Calculated values of band gap, volume per atom and density for crystals of space group P3m1 that contain arsenic

We calculate the band gap, volume per atom and density of 8 crystals of space group P3m1 that contain arsenic with r2SCAN in GPAW, and the table below gives the results. The mean atomic mass does not come from the calculations: it follows from the formula.

\begin{tabular}{lrrrr}
\hline
crystal & mean atomic mass (u) & band gap (eV) & volume per atom (Å³) & density (g/cm³) \\
\hline
Ca2AsI & 70.5 & 2.3 & 34.53 & 3.390 \\
Al3AsP2 & 36.3 & 1.7 & 21.35 & 2.824 \\
Ga3AsP2 & 57.7 & 1.7 & 21.31 & 4.494 \\
Ga2AsP & 61.3 & 1.3 & 21.69 & 4.695 \\
B3AsP2 & 28.2 & 1.3 & 12.34 & 3.797 \\
InBSbAs & 80.6 & 0.2 & 22.98 & 5.823 \\
In3AsPN & 77.4 & 0.0 & 22.88 & 5.617 \\
Ga4In2SbAs5 & 83.7 & 0.0 & 25.69 & 5.413 \\
\hline
\end{tabular}

The 3 crystals that contain indium have a mean band gap of 0.1 eV, the others one of 1.7 eV. Sorting the rows by density shows that the band gap mostly drops along the way, so a higher density tends to mean a smaller band gap. InBSbAs and Ga4In2SbAs5 go against this tendency. The density of InBSbAs is higher (5.823 g/cm³ against 5.413 g/cm³), yet its band gap is larger (0.2 eV against 0.0 eV).